Calculated maximum atomic spin moment, volume per atom and formation energy of crystals that contain oxygen

Calculations with PBE+U in VASP were carried out for 6 crystals that contain oxygen. The table gives the resulting maximum atomic spin moment, volume per atom and formation energy.

| crystal | max. spin moment of an atom (μB) | volume per atom (Å³) | formation energy (eV/atom) |
|---|---|---|---|
| SrCrGe2O7 (Cmcm) | 2.1 | 14.42 | -2.262 |
| In2FeO4 (Imma) | 3.7 | 13.33 | -1.831 |
| Sr6V3MnO14 (Amm2) | 3.8 | 13.12 | -2.900 |
| K2NaV6O13 (C2/m) | 1.5 | 12.15 | -2.392 |
| Na3LiCr2O6 (C2/m) | 2.1 | 10.38 | -2.070 |
| Li3Mn2InO6 (C2/m) | 3.9 | 10.22 | -2.099 |

Within this set, the maximum atomic spin moment shows no evident dependence on the formation energy.